Net spin moments per atom calculated for crystals of three elements

Listed below are the net spin moments per atom of 10 crystals of three elements. The values were calculated with Quantum ESPRESSO 7.5 at the PBEsol+U level. The crystal structures had been relaxed beforehand with PBE. The mean atomic mass is not a calculated result but follows directly from the chemical formula.

| crystal | structure | net moment per atom (μB) | mean atomic mass (u) |
|---|---|---|---|
| Cr3FeO6 | R3 | 0.20 | 30.8 |
| KNiF3 | cubic perovskite | 0.00 | 31.0 |
| FeCoF4 | Cmmm | 0.17 | 31.8 |
| YFeO3 | R3c | 0.00 | 38.5 |
| Mn2BiCl | P-6m2 | 0.00 | 88.6 |
| TiNiO3 | R-3 | 0.40 | 30.9 |
| TiMnO3 | R3c | 0.00 | 30.2 |
| Cr2CdS4 | spinel | 0.86 | 49.2 |
| Cs2MnS2 | Ibam | 1.00 | 77.0 |
| LaTiO3 | P-3m1 | 0.20 | 47.0 |

No clear relation between net spin moment per atom and mean atomic mass is apparent in this set.